# Computed effective electron mass, band gap and effective hole mass of crystals that contain phosphorus

We look at 8 crystals that contain phosphorus in this table. The effective electron mass, band gap and effective hole mass were calculated with PBE+D3, using SIESTA 5.4.2. The crystal structures were relaxed beforehand with a different method, PBEsol.

| crystal | electron mass (mₑ) | band gap (eV) | hole mass (mₑ) |
|---|---|---|---|
| Ga6SbAs2P3 (Cm) | 0.103 | 0.341 | 0.2 |
| Ga3SbAsP (Cm) | 0.058 | 0.344 | 0.1 |
| Al3In2As4P (Imm2) | 0.088 | 0.981 | 0.4 |
| Al3In2As3P2 (Imm2) | 0.334 | 1.025 | 0.4 |
| Al3In2As2P3 (Cm) | 0.339 | 1.097 | 0.4 |
| Ga3AsP2 (P3m1) | 0.108 | 1.341 | 0.2 |
| Al2Ga2InP5 (Imm2) | 0.349 | 1.444 | 0.3 |
| Al3Ga2As3P2 (Imm2) | 0.234 | 1.446 | 0.2 |

- Compare the band gap with the effective electron mass. On the whole, a larger band gap comes with a larger effective electron mass.
- Compare Ga3AsP2 with Al3In2As3P2. The band gap is 1.341 eV for Ga3AsP2 and 1.025 eV for Al3In2As3P2. By the tendency, you would expect the opposite of what we find: the effective electron mass of Ga3AsP2 is smaller, 0.108 mₑ against 0.334 mₑ.
- The 5 crystals that contain aluminium have a mean band gap of 1.199 eV. For the others the mean is 0.675 eV.